Calculated minimum direct gaps are given for 8 crystals that contain lanthanum. The calculations were done with LDA in GPAW. For the structures, an earlier relaxation with r2SCAN was used. Unlike the other columns, the mean atomic mass is taken from the formula. No calculation is needed for it.

```
crystal	structure	mean atomic mass (u)	minimum direct gap (eV)
LaLuAl2O6	P4/mmm	46.38	3.589
La2YAlO6	P-6m2	48.97	3.600
NaLaSn2O6	P4/mmm	49.53	2.216
KLaSn2O6	P4/mmm	51.14	2.001
KLaHf2O6	I-42m	63.10	3.954
LaTaO4	Cmmm	63.98	2.656
LaCuS2	R-3m	66.64	2.311
LaLuO3	P3m1	72.38	4.251
```

At the top of the range in minimum direct gap stands LaLuO3, with 4.251 eV. At the bottom stands KLaSn2O6, with 2.001 eV. A clear link between minimum direct gap and mean atomic mass is not seen here.